For 7 crystals that contain tellurium, maximum atomic spin moments were calculated with PBEsol in ABINIT. The table sums up what came out. The mean atomic mass in the table is not a calculated result. It follows directly from the formula.

```json
[
  {"crystal": "Li3Ni3TeO8", "structure": "R-3m", "max. spin moment of an atom (μB)": 1.3, "mean atomic mass (u)": 30},
  {"crystal": "MnTe", "structure": "NiAs type", "max. spin moment of an atom (μB)": 3.6, "mean atomic mass (u)": 91},
  {"crystal": "CrAgTeSe", "structure": "R3m", "max. spin moment of an atom (μB)": 2.8, "mean atomic mass (u)": 92},
  {"crystal": "MnZnTe2", "structure": "P4/mmm", "max. spin moment of an atom (μB)": 3.8, "mean atomic mass (u)": 94},
  {"crystal": "Mn2GaAgTe4", "structure": "I-42m", "max. spin moment of an atom (μB)": 4.0, "mean atomic mass (u)": 100},
  {"crystal": "VBiTe4", "structure": "C2/m", "max. spin moment of an atom (μB)": 1.4, "mean atomic mass (u)": 128},
  {"crystal": "CeTe", "structure": "rock salt", "max. spin moment of an atom (μB)": 0.8, "mean atomic mass (u)": 134}
]
```

For maximum atomic spin moment, the range runs from 0.8 μB for CeTe up to 4.0 μB for Mn2GaAgTe4. There is no obvious pattern connecting maximum atomic spin moment with mean atomic mass in the table. For maximum atomic spin moment, the mean is 3.8 μB across the 3 crystals that contain manganese and 1.6 μB across the others.